## Calculated formation energy, Debye temperature and Poisson's ratio for crystals that contain selenium

We calculated formation energy, Debye temperature and Poisson's ratio for 8 crystals that contain selenium with PBEsol in the unnamed plane-wave code, and the results are collected in the table below.

```
crystal       structure  formation energy (eV/atom)  elastic Debye temperature (K)  Poisson's ratio
La2HSeSF          P-6m2                     -2.3424                         360.27           0.2574
Zn2SeO            P-4m2                     -0.9457                         306.73           0.3514
Mg2TeSe           P-6m2                     -1.0129                         280.33           0.2955
ZrHfSe4          P2_1/m                     -1.2783                         252.71           0.2956
CdCu2SnSe2S2       Fmm2                     -0.3881                         246.18           0.3478
Mg2Cd2TeSe3         R3m                     -0.7898                         193.10           0.3588
GaInAg2TeSe3         P1                     -0.3409                         185.08           0.3633
Cd3Te2Se          I-4m2                     -0.4335                         166.13           0.3540
```

The formation energy is highest for GaInAg2TeSe3, at -0.3409 eV/atom, and lowest for La2HSeSF, at -2.3424 eV/atom. Sorting by formation energy mostly sorts by Poisson's ratio as well: crystals with a higher formation energy generally show a higher Poisson's ratio. The trend breaks for CdCu2SnSe2S2 and Mg2Cd2TeSe3. With -0.3881 eV/atom against -0.7898 eV/atom, the formation energy of CdCu2SnSe2S2 is higher, while its Poisson's ratio of 0.3478 is lower than the 0.3588 of Mg2Cd2TeSe3. Crystals that contain cadmium (3 of them) average -0.5371 eV/atom in formation energy, compared with -1.1840 eV/atom for the remainder.